Calculated work function and surface energy of films that contain palladium

Here are the calculated work function and surface energy of 13 films that contain palladium. Method: PBE, run in Quantum ESPRESSO.

| crystal | crystal structure | film | work function (eV) | surface energy (J/m²) |
|---|---|---|---|---|
| CoPdSi2(010) | P2_1/m | 4.9 Å | 4.728 | 1.672 |
| PdSn4(001) | Ccce | 9.8 Å | 4.267 | 0.629 |
| HfPd2(110) | I4/mmm | 4.8 Å | 4.178 | 1.458 |
| Co2Pd(10-10) | CdI2 type | 9.1 Å | 4.657 | 1.879 |
| Ni2Pd(101) | I4/mmm | 7.7 Å | 4.696 | 1.872 |
| PdPtSi2(010) | P2_1/m | 5.4 Å | 4.678 | 1.361 |
| LaPd2Ge2(100) | I4/mmm | 4.4 Å | 3.996 | 1.078 |
| PdBiSb(001) | P-1 | 19.0 Å | 3.945 | 0.337 |
| PdPt(100) | C2/m | 9.1 Å | 5.495 | 1.478 |
| Sr2ZnPdSi6(010) | Cm | 8.8 Å | 3.596 | 0.699 |
| Pd2BiSb(11-20) | P-6m2 | 10.5 Å | 4.430 | 0.674 |
| TiPd3(0001) | P6_3/mmc | 11.3 Å | 4.989 | 1.529 |
| YPdGe(110) | half-Heusler | 11.4 Å | 3.453 | 0.998 |

A larger work function tends to go with a higher surface energy. PdPt(100) is an exception. Its work function is larger than that of Co2Pd(10-10) (5.495 eV against 4.657 eV), but its surface energy is lower (1.478 J/m² against 1.879 J/m²). The highest surface energy is found for Co2Pd(10-10) (1.879 J/m²), the lowest surface energy for PdBiSb(001) (0.337 J/m²). Compare LaPd2Ge2(100) and PdBiSb(001). Their work function is almost the same, 3.996 eV and 3.945 eV, but the surface energy differs: 1.078 J/m² against 0.337 J/m².